**Effective electron mass, elastic constant C44, minimum optical phonon frequency and minimum direct gap in a set of crystals that contain calcium**

The table below lists the effective electron mass, elastic constant C44, minimum optical phonon frequency and minimum direct gap of 9 crystals that contain calcium, calculated with PBEsol in GPAW.

<table>
<tr><th>crystal</th><th>structure</th><th>electron mass (mₑ)</th><th>C44 (GPa)</th><th>min. optical phonon at Γ (cm⁻¹)</th><th>minimum direct gap (eV)</th></tr>
<tr><td>SrCa2F6</td><td>I4/mmm</td><td>0.558</td><td>30.6</td><td>102.8</td><td>7.129</td></tr>
<tr><td>CsCaF3</td><td>cubic perovskite</td><td>0.442</td><td>23.4</td><td>85.9</td><td>7.089</td></tr>
<tr><td>Ca2MgS3</td><td>P-3m1</td><td>0.430</td><td>48.0</td><td>128.7</td><td>3.222</td></tr>
<tr><td>CaAl2S4</td><td>spinel</td><td>0.513</td><td>32.1</td><td>119.4</td><td>2.569</td></tr>
<tr><td>Ca2MgTe3</td><td>P-3m1</td><td>0.372</td><td>30.8</td><td>66.7</td><td>2.392</td></tr>
<tr><td>CaMgS2</td><td>P4/mmm</td><td>0.334</td><td>38.5</td><td>113.7</td><td>2.284</td></tr>
<tr><td>Ca2AsBr</td><td>R-3m</td><td>0.431</td><td>19.1</td><td>67.5</td><td>1.487</td></tr>
<tr><td>Ca2AsCl</td><td>R-3m</td><td>0.444</td><td>19.4</td><td>84.4</td><td>1.383</td></tr>
<tr><td>Ca4SbAsO</td><td>I4mm</td><td>0.235</td><td>33.4</td><td>88.1</td><td>1.248</td></tr>
</table>

The crystals Ca2MgS3 and Ca2AsBr mark the two ends of the range in elastic constant C44, with 48.0 GPa and 19.1 GPa, respectively. In general, the minimum optical phonon frequency is higher where the elastic constant C44 is higher.

A counterexample is provided by Ca2MgTe3 and CsCaF3. The former has the higher elastic constant C44, 30.8 GPa as opposed to 23.4 GPa, but the lower minimum optical phonon frequency, 66.7 cm⁻¹ as opposed to 85.9 cm⁻¹. Taken as a group, the 3 crystals that contain sulfur have a mean elastic constant C44 of 39.5 GPa, against 26.1 GPa for the rest of the table.